Computed Fermi velocities for crystals that contain boron

We calculate the Fermi velocities of 6 crystals that contain boron with revTPSS, using VASP 6.6.1, and collect the results in the table below. We use crystal structures that were previously relaxed with PBE. The mean atomic mass follows from the formula alone and is not a result of the calculations.

| crystal | mean Fermi velocity (×10⁵ m/s) | mean atomic mass (u) |
|---|---|---|
| GaBSbAs (R3m) | 9.29 | 69.3 |
| NbGe2B (R3m) | 6.58 | 62.2 |
| InBBiP (Pmm2) | 6.78 | 91.4 |
| VSnBC (P3m1) | 2.50 | 48.1 |
| VSi2B (R3m) | 4.71 | 29.5 |
| TaGe2B (R3m) | 5.29 | 84.3 |

The mean atomic mass and the Fermi velocity follow a common tendency, with a higher mean atomic mass generally going with a higher Fermi velocity. InBBiP departs from this trend: its mean atomic mass is higher than that of GaBSbAs (91.4 u against 69.3 u), yet its Fermi velocity is lower (6.78 ×10⁵ m/s against 9.29 ×10⁵ m/s). With 9.29 ×10⁵ m/s, GaBSbAs tops the table in Fermi velocity, and VSnBC comes last with 2.50 ×10⁵ m/s.